Computed minimum direct gaps for crystals of three elements

I calculated the minimum direct gaps of 12 crystals of three elements with rSCAN in VASP and list the results in the table below. For the crystal structures, I relied on a prior relaxation performed with rev-vdW-DF2. The column of mean atomic masses reflects only the composition given by each formula, not the calculations.

```
crystal,structure,mean atomic mass (u),minimum direct gap (eV)
B2PN,P-6m2,17,0.661
ZnSnS2,P-6m2,62,1.535
WMo3Te8,P-6m2,124,1.024
WMoSe4,P-6m2,99,1.365
AlBN2,Pmm2,16,3.265
W3S4O5,Amm2,63,0.357
AlBP2,Pmm2,25,1.013
MoTeSe,P-3m1,101,1.307
Hf2SeS3,P3m1,89,1.659
ZnSnO2,P4/nmm,54,1.244
GeSn7O8,Cm,64,1.845
Pb2SeS,P4/mmm,131,0.534
```

In these data, knowing the minimum direct gap of a crystal says little about its mean atomic mass. The minimum direct gap ranges from 0.357 eV for W3S4O5 to 3.265 eV for AlBN2. For WMo3Te8 and AlBP2, the mean atomic masses (124 u and 25 u) differ clearly, although the minimum direct gaps (1.024 eV and 1.013 eV) are nearly the same.